Crystals of space group P6_3/mmc compared by maximum atomic spin moments

For 6 crystals of space group P6_3/mmc, the maximum atomic spin moments were calculated with HSE06 using VASP 6.6.1, and the results are collected below. The structures used here come from an earlier relaxation with PBEsol. Unlike the other columns, the mean atomic mass is not computed but simply read off from the formula.

| crystal | mean atomic mass (u) | max. spin moment of an atom (μB) |
|---|---|---|
| Ba2Mn2Sb2O | 92 | 4.42 |
| CsCrCl3 | 58 | 3.79 |
| BaMnS3 | 58 | 3.29 |
| BaVS3 | 57 | 1.43 |
| BaMnO3 | 48 | 2.93 |
| FeSi | 42 | 2.48 |

In general, where the maximum atomic spin moment is larger, the mean atomic mass is higher too, with some exceptions. BaMnO3 does not fit this tendency. Its maximum atomic spin moment is larger than that of BaVS3 (2.93 μB against 1.43 μB), yet its mean atomic mass is lower (48 u against 57 u). The largest maximum atomic spin moment belongs to Ba2Mn2Sb2O, and the smallest to BaVS3.